## Films that contain nickel: calculated mean nearest-neighbour distance and surface energy

Using EAM in LAMMPS 22 Jul 2025, we calculated the mean nearest-neighbour distance and surface energy of 14 films that contain nickel, which the table below summarizes.

| crystal | crystal structure | film | mean nearest-neighbour distance (Å) | surface energy (J/m²) |
|---|---|---|---|---|
| CoNiPd2(110) | Pmmm | 8.5 Å | 2.580 | 1.61 |
| Al3Ni2(0001) | R-3m | 9.9 Å | 2.504 | 1.20 |
| ZrNi(001) | Cmcm | 4.0 Å | 2.726 | 2.06 |
| Ta2Ni3(110) | P4/nmm | 6.6 Å | 2.460 | 1.94 |
| FeNi5(110) | Pmmm | 8.0 Å | 2.448 | 1.63 |
| FeNiPt2(110) | Pmmm | 6.5 Å | 2.537 | 2.42 |
| CoNiPt(11-20) | P3m1 | 4.0 Å | 2.492 | 2.56 |
| NiCu2(100) | C2/m | 3.8 Å | 2.450 | 2.48 |
| Fe3Ni2(100) | C2/m | 5.7 Å | 2.390 | 1.94 |
| CoNiPt2(110) | Pmmm | 6.4 Å | 2.549 | 2.38 |
| NiAg(11-20) | WC type | 6.7 Å | 2.543 | 1.20 |
| FeNiCu(11-20) | P3m1 | 5.0 Å | 2.461 | 1.81 |
| AlNi(11-20) | R-3m | 5.4 Å | 2.473 | 1.74 |
| Al2CoNi(001) | Cmcm | 6.1 Å | 2.427 | 2.56 |

Ordering the crystals by surface energy does not produce a recognizable trend in the mean nearest-neighbour distance. The largest mean nearest-neighbour distance in the set belongs to ZrNi(001), at 2.726 Å, while Fe3Ni2(100) has the smallest mean nearest-neighbour distance, at 2.390 Å.